### Band gap, electron affinity and ionisation energy of sheets that contain iodine

Using VASP at the r2SCAN+D3(BJ) level, we obtain the band gap, electron affinity and ionisation energy for 6 sheets that contain iodine. The table below summarizes them. The geometries rest on PBE+D3(BJ), with which we relax each crystal before the calculations reported here.

\begin{tabular}{lrrrr}
\hline
crystal & form & band gap (eV) & electron affinity (eV) & ionisation energy (eV) \\
\hline
PbI2 & 4 layers & 2.70 & 3.7 & 6.383 \\
MgI2 & 3 layers & 4.19 & 2.5 & 6.650 \\
BiSbI6 & 3 layers & 2.44 & 3.9 & 6.329 \\
SnPb3I8 & single layer & 2.56 & 3.6 & 6.191 \\
NdIO & single layer & 1.64 & 4.9 & 6.511 \\
CdGeI6 & single layer & 0.55 & 5.8 & 6.349 \\
\hline
\end{tabular}

Among these crystals, MgI2 has the largest band gap, 4.19 eV, and CdGeI6 the smallest, 0.55 eV. Crystals with a larger electron affinity mostly have a smaller band gap. Compare PbI2 with SnPb3I8. The electron affinity of PbI2 is larger (3.7 eV against 3.6 eV), while its band gap is larger (2.70 eV against 2.56 eV).